Computed defect formation energy, density of states near the Fermi level and maximum shift of a host atom of selected point defects in crystals that contain niobium

This table holds calculated defect formation energy, density of states near the Fermi level and maximum shift of a host atom for 14 point defects in crystals that contain niobium. The calculations used PBE as implemented in the unnamed plane-wave code.

```
crystal    crystal structure                                                                                      defect  defect formation energy (eV)  DOS within 0.4 eV of the Fermi level (states/eV per atom)  max. shift of a host atom (Å)
Ti5Nb                 P6/mmm                                          Nb-on-Ti antisite (11-fold site), cell of 36 atoms                          −0.1                                                      1.329                          0.059
TiNbMo2                 C2/m                                                                Mo vacancy, cell of 31 atoms                           3.2                                                      1.098                          0.132
NbMo                    Cmmm                                                                Mo vacancy, cell of 31 atoms                           3.7                                                      0.818                          0.058
NbPS                    Immm                                                           S-on-P antisite, cell of 30 atoms                           0.4                                                      0.537                          0.107
Nb2Se3                P2_1/m                                                  Se vacancy (3-fold site), cell of 29 atoms                           2.9                                                      0.513                          0.084
Nb2CrB2               P4/mbm                                                                Nb vacancy, cell of 29 atoms                           5.5                                                      0.481                          0.047
Nb2AsP                  Imm2  Nb vacancy (next to 4 As and 2 P), +2% biaxial strain in the (001) plane, cell of 35 atoms                           3.8                                                      0.450                          0.078
TiNb3C2N2              P-6m2                                                                 N vacancy, cell of 31 atoms                           2.0                                                      0.432                          0.146
Nb4PC2S                P-6m2                 S-on-P antisite, +2.4% biaxial strain in the (0001) plane, cell of 32 atoms                          −0.1                                                      0.401                          0.034
Nb3WSi8                 Immm                                                  Si vacancy (site 1 of 3), cell of 35 atoms                           3.0                                                      0.371                          0.106
NbN                NiAs type                                                                Nb vacancy, cell of 35 atoms                          −0.3                                                      0.272                          0.111
Ta3Nb2VN6                 P3                                                  Nb vacancy (6-fold site), cell of 35 atoms                           4.3                                                      0.254                          0.153
Ta2Nb3N5               P-6m2                                                  Nb vacancy (site 2 of 2), cell of 39 atoms                           3.6                                                      0.228                          0.159
Ta2NbVN4                  Cm                                            V-on-Ta antisite (site 1 of 2), cell of 24 atoms                           0.2                                                      0.137                          0.036
```

No trend links the maximum shift of a host atom to the defect formation energy among the listed crystals. The Nb vacancy in Nb2CrB2 has the highest defect formation energy in the table (5.5 eV), and the Nb vacancy in NbN has the lowest defect formation energy (−0.3 eV).

Defect energies are for neutral defects and for atoms exchanged with the pure elements.